This brief covers 8 point defects in crystals that contain fluorine. The maximum shift of a host atom and outward shift of the neighbours in the table come from my SevenNet-0+D3(BJ) calculations in SevenNet.

```
crystal    crystal structure                                     defect  max. shift of a host atom (Å)  mean outward shift of neighbours (Å)
CaF2                fluorite               Ca vacancy, cell of 23 atoms                           0.19                                 0.190
Li2MnF6             P4_2/mnm  F vacancy (site 2 of 2), cell of 35 atoms                           0.28                                 0.184
VF2                 P4_2/mnm                V vacancy, cell of 23 atoms                           0.19                                 0.149
CsF                rock salt                F vacancy, cell of 31 atoms                           0.14                                 0.136
CsKF2                 P4/mmm               Cs vacancy, cell of 31 atoms                           0.18                                 0.052
Cs2MnF6                Fm-3m               Mn vacancy, cell of 35 atoms                           0.98                                 0.020
NaTeH6O6F                 R3  H vacancy (site 1 of 2), cell of 29 atoms                           0.10                                -0.028
SbOF                    Pnma                F vacancy, cell of 23 atoms                           0.31                                -0.304
```

Across this table, knowing the maximum shift of a host atom says little about the outward shift of the neighbours. Of all entries, the Mn vacancy in Cs2MnF6 shows the largest maximum shift of a host atom, 0.98 Å. At the other end is the H vacancy in NaTeH6O6F, with 0.10 Å.